Using VASP and the PBEsol method, we computed the electronic permittivity, effective hole mass, static permittivity and effective electron mass for 7 crystals of two elements, and the table gathers them in one place.

```
crystal     structure  electronic relative permittivity  hole mass (mₑ)  static relative permittivity  electron mass (mₑ)
MgO          P4_2/mnm                             2.946             1.9                           5.7               0.351
KS              P-62m                             3.231             1.7                           5.8               0.481
Na2S     antifluorite                             3.552             0.9                           6.7               0.280
PbF2             Pnma                             3.720             1.7                          36.7               0.875
Na2Te    antifluorite                             4.375             0.6                           7.6               0.208
MgS3          P-42_1m                             6.519             0.7                           9.9               0.370
SiC3            P-4m2                             7.241             0.4                           8.9               0.471
```

There is a general tendency in the table for a higher electronic permittivity to go along with a higher static permittivity. Compare SiC3 and PbF2: the electronic permittivity is higher for SiC3 (7.241, against 3.720), while the static permittivity is lower (8.9, against 36.7). The highest static permittivity belongs to PbF2 (36.7), while MgO has the lowest (5.7).